**Sheets that contain magnesium: band gap, electron affinity and ionisation energy**

For 10 sheets that contain magnesium, the band gap, electron affinity and ionisation energy were calculated with PBE, using GPAW, and are given below. All crystals were taken in structures that had already been relaxed with PBEsol.

```
crystal,band gap (eV),electron affinity (eV),ionisation energy (eV)
MgIn2Se4,0.8,4.2,5.06
MgBi2Se4,1.0,3.9,4.88
MgAl2Se4,1.4,3.3,4.68
MgSc2Se4,1.5,4.2,5.67
MgMnBr4,2.0,3.9,5.87
MgO,3.2,1.6,4.76
MgTiO3,3.6,1.6,5.16
MgCdCl4,4.4,3.5,7.90
MgZnCl4,4.9,2.9,7.82
CaMgCl4,5.6,2.6,8.17
```

No crystal in the table had an ionisation energy above that of CaMgCl4, which was 8.17 eV, or below that of MgAl2Se4, which was 4.68 eV. Crystals with a higher ionisation energy mostly had a larger band gap as well. The tendency did not hold for MgIn2Se4 and MgAl2Se4. MgIn2Se4 had an ionisation energy of 5.06 eV and a band gap of 0.8 eV, while MgAl2Se4 had 4.68 eV and 1.4 eV, so the higher ionisation energy came with the smaller band gap. Another exception concerned MgSc2Se4 and MgO. Although MgSc2Se4 had the higher ionisation energy, at 5.67 eV against 4.76 eV, its band gap was smaller, at 1.5 eV against 3.2 eV for MgO. The 3 crystals that contain chlorine had a mean ionisation energy of 7.96 eV, the others one of 5.15 eV.